**Computed band gap and mean nearest-neighbour distance of selected crystals that contain barium**

The table below gives the band gap and mean nearest-neighbour distance of 10 crystals that contain barium, which I calculated with PBEsol in VASP.

| crystal | structure | band gap (eV) | mean nearest-neighbour distance (Å) |
|---|---|---|---|
| Ba2SrNb2O8 | R-3m | 4.4 | 2.001 |
| Ba2SrSeO6 | R-3 | 2.7 | 2.097 |
| Ba2TaGaN4 | P4mm | 0.7 | 2.143 |
| BaNb2PbO6 | P4/mmm | 0.0 | 2.194 |
| BaSrZrHfO6 | P4/nmm | 3.4 | 2.228 |
| BaZrS3 | P6_3/mmc | 0.0 | 2.708 |
| Ba3La2S6 | I4/mmm | 2.1 | 2.793 |
| Ba2ZnAs2 | Ibam | 0.6 | 2.829 |
| BaPb2 | CdI2 type | 0.0 | 3.215 |
| Ba3Ag2 | R-3 | 0.0 | 3.234 |

- Crystals with a larger band gap mostly have a smaller mean nearest-neighbour distance.
- Ba3La2S6 and BaNb2PbO6 go against this: Ba3La2S6 has the larger band gap of the two (2.1 eV against 0.0 eV), yet its mean nearest-neighbour distance is larger (2.793 Å against 2.194 Å).
- I find a mean band gap of 3.5 eV for the 3 crystals that contain strontium and of 0.5 eV for the remainder.

As is usual with PBEsol, the calculated band gaps are likely smaller than the measured ones.